## Debye temperature, elastic constant C33 and elastic constant C13, crystals of space group P6_3mc

For 10 crystals of space group P6_3mc, Debye temperature, elastic constant C33 and elastic constant C13 as calculated with MACE-MPA-0+D3(BJ) using MACE.

| crystal | elastic Debye temperature (K) | C33 (GPa) | C13 (GPa) |
|---|---|---|---|
| TiSiC2 | 577.6 | 244.2 | 108.1 |
| YGaCO | 490.0 | 242.2 | 93.1 |
| YAlCO | 636.8 | 230.6 | 98.8 |
| YScCO | 469.1 | 202.8 | 95.4 |
| NbAlC2 | 438.5 | 192.4 | 101.0 |
| NbInC2 | 328.0 | 168.1 | 79.3 |
| YInCO | 391.1 | 166.8 | 65.3 |
| NbTlC2 | 218.6 | 136.9 | 46.2 |
| ZnHgSe2 | 168.7 | 95.7 | 38.1 |
| HgZnTe2 | 160.1 | 77.8 | 29.4 |

Elastic constant C33 and Debye temperature tend to rise together in this table. Against the trend, TiSiC2 has a higher elastic constant C33 than YAlCO, 244.2 GPa against 230.6 GPa, while its Debye temperature of 577.6 K is lower than the 636.8 K of YAlCO. YAlCO tops the table in Debye temperature with 636.8 K, and HgZnTe2 comes last with 160.1 K. Not all crystals listed here are necessarily possible to make. Some exist only on paper, and calculations like these do not settle the question.